The table lists mean nearest-neighbour distance, minimum direct gap and effective hole mass for 12 single layers, calculated with rVV10 in the unnamed code.

```json
[
  {"crystal": "SnBiSbTe4", "mean nearest-neighbour distance (Å)": 3.131, "minimum direct gap (eV)": 0.834, "hole mass (mₑ)": 0.2},
  {"crystal": "BiSbTeSe2", "mean nearest-neighbour distance (Å)": 2.953, "minimum direct gap (eV)": 1.081, "hole mass (mₑ)": 0.5},
  {"crystal": "PbAs2Te2Se2", "mean nearest-neighbour distance (Å)": 2.909, "minimum direct gap (eV)": 0.945, "hole mass (mₑ)": 0.2},
  {"crystal": "TiGeTe6", "mean nearest-neighbour distance (Å)": 2.834, "minimum direct gap (eV)": 0.372, "hole mass (mₑ)": 0.1},
  {"crystal": "MoTe2", "mean nearest-neighbour distance (Å)": 2.763, "minimum direct gap (eV)": 1.032, "hole mass (mₑ)": 0.7},
  {"crystal": "MoSe2", "mean nearest-neighbour distance (Å)": 2.568, "minimum direct gap (eV)": 1.397, "hole mass (mₑ)": 0.7},
  {"crystal": "PtSn2Se3S3", "mean nearest-neighbour distance (Å)": 2.567, "minimum direct gap (eV)": 1.086, "hole mass (mₑ)": 0.4},
  {"crystal": "Th2SeS5", "mean nearest-neighbour distance (Å)": 2.544, "minimum direct gap (eV)": 1.957, "hole mass (mₑ)": 0.7},
  {"crystal": "ZnPbO2", "mean nearest-neighbour distance (Å)": 2.120, "minimum direct gap (eV)": 2.955, "hole mass (mₑ)": 0.6},
  {"crystal": "Sn2O3", "mean nearest-neighbour distance (Å)": 2.112, "minimum direct gap (eV)": 2.104, "hole mass (mₑ)": 1.1},
  {"crystal": "FeSn2C6N6", "mean nearest-neighbour distance (Å)": 1.357, "minimum direct gap (eV)": 3.428, "hole mass (mₑ)": 2.9},
  {"crystal": "PdN2O6", "mean nearest-neighbour distance (Å)": 1.350, "minimum direct gap (eV)": 1.524, "hole mass (mₑ)": 3.4}
]
```

Of all entries, SnBiSbTe4 has the largest mean nearest-neighbour distance (3.131 Å) and PdN2O6 the smallest mean nearest-neighbour distance (1.350 Å). There is a tendency for the minimum direct gap to be smaller in crystals whose mean nearest-neighbour distance is larger.

The tendency does not hold for ZnPbO2 and PdN2O6. The mean nearest-neighbour distance of ZnPbO2 is larger, at 2.120 Å against 1.350 Å, but its minimum direct gap is larger: 2.955 eV against 1.524 eV. For FeSn2C6N6 and PdN2O6 the mean nearest-neighbour distance is almost the same, 1.357 Å and 1.350 Å, but the minimum direct gaps differ clearly, at 3.428 eV and 1.524 eV.